Here are 10 crystals of two elements with their minimum direct gaps. These values come from LDA+SOC calculations run in FLEUR MaX-R8.1. Before these calculations, the structures had been relaxed with a different method, PBEsol. Keep in mind that the mean atomic mass comes from the formula, not from the calculations.

```
crystal	mean atomic mass (u)	minimum direct gap (eV)
K2Se (antifluorite)	52.4	2.05
AlSb (zinc blende)	74.4	1.08
Li2Se (antifluorite)	31.0	3.18
BaSe (rock salt)	108.2	1.80
BaS (rock salt)	84.7	1.96
GaN (rock salt)	41.9	2.82
BaTe (rock salt)	132.5	1.50
BaO (rock salt)	76.7	1.75
ZrO2 (fluorite)	41.1	3.70
AlN (rock salt)	20.5	5.73
```

On the whole, minimum direct gap and mean atomic mass move in opposite directions here. Where the minimum direct gap is larger, the mean atomic mass is usually lower. For BaSe and AlSb, the minimum direct gap is 1.80 eV and 1.08 eV, and the mean atomic mass is 108.2 u and 74.4 u. Here the crystal with the larger minimum direct gap has the higher mean atomic mass, against the tendency. In BaO 1.75 eV, BaS 1.96 eV, BaSe 1.80 eV, BaTe 1.50 eV, one element is replaced by heavier members of the same group, and the minimum direct gap shows no steady trend. Among the 4 crystals that contain barium, the mean minimum direct gap is 1.75 eV. The remaining crystals give 3.09 eV.